# Calculated Young's modulus, elastic constant C11, density and Poisson's ratio for crystals with the rock-salt structure

For 11 crystals with the rock-salt structure the table gives Young's modulus, elastic constant C11, density and Poisson's ratio, each value calculated at the PBE level with CP2K.

\begin{tabular}{lrrrr}
\hline
crystal & Young's modulus (GPa) & C11 (GPa) & density (g/cm³) & Poisson's ratio \\
\hline
TaN & 330 & 710.71 & 15.3 & 0.3337 \\
YN & 287 & 310.99 & 5.8 & 0.2010 \\
TaGe & 163 & 367.32 & 11.6 & 0.3210 \\
SrO & 138 & 160.62 & 4.9 & 0.2251 \\
HfGe & 129 & 269.41 & 10.4 & 0.3129 \\
ZrGe & 122 & 259.80 & 6.6 & 0.3148 \\
GeTe & 96 & 144.35 & 6.1 & 0.1675 \\
SrS & 81 & 107.42 & 3.5 & 0.2208 \\
InS & 37 & 68.24 & 5.3 & 0.3918 \\
NaCl & 37 & 49.60 & 2.1 & 0.2366 \\
NaBr & 30 & 40.62 & 3.1 & 0.2427 \\
\hline
\end{tabular}

Of all the crystals here, the density is highest for TaN (15.3 g/cm³) and lowest for NaCl (2.1 g/cm³). The density and the elastic constant C11 go the same way on the whole, in that the higher the one, the higher the other, as a rule rather than without fail. The tendency does not hold for every pair. ZrGe has the higher density (6.6 g/cm³ against 5.8 g/cm³ for YN), yet its elastic constant C11 of 259.80 GPa is lower than that of YN, at 310.99 GPa.